This table gives density, elastic constant C44 and mean nearest-neighbour distance for 14 crystals of two elements. None of these values are measured. They come from r2SCAN calculations carried out in VASP.

| crystal | structure | density (g/cm³) | C44 (GPa) | mean nearest-neighbour distance (Å) |
|---|---|---|---|---|
| GaCo | CsCl type | 9.295 | 124.28 | 2.462 |
| Sr2Si | antifluorite | 3.040 | 14.95 | 3.304 |
| WSe3 | ReO3 type | 5.917 | 18.93 | 2.453 |
| VO2 | Fd-3m | 4.082 | 24.27 | 1.930 |
| PdSe2 | Pa-3 | 7.236 | 27.65 | 2.468 |
| NbSi2 | P6_422 | 5.674 | 144.95 | 2.575 |
| InW3 | Fm-3m | 16.362 | 145.63 | 2.800 |
| Hf2Co | I4/mcm | 13.025 | 37.08 | 2.670 |
| CdSe | zinc blende | 5.495 | 22.43 | 2.658 |
| NbW2 | cubic Laves | 14.595 | 102.05 | 2.798 |
| Mg3Sb2 | P-3m1 | 4.015 | 15.87 | 2.879 |
| MoN | WC type | 9.038 | 128.11 | 2.181 |
| InC | rock salt | 7.634 | 59.07 | 2.398 |
| NiO | P4_2/mmc | 6.399 | 43.29 | 1.869 |

The elastic constant C44 ranges from 14.95 GPa for Sr2Si to 145.63 GPa for InW3. Crystals with a higher density mostly have a higher elastic constant C44 as well, though this is a tendency and not a strict rule. Hf2Co and NbSi2 go against this trend. Hf2Co has the higher density of the two (13.025 g/cm³ against 5.674 g/cm³), yet its elastic constant C44 (37.08 GPa) is lower than that of NbSi2 (144.95 GPa). The mean elastic constant C44 is 23.00 GPa for the 3 crystals that contain selenium and 76.32 GPa for all others.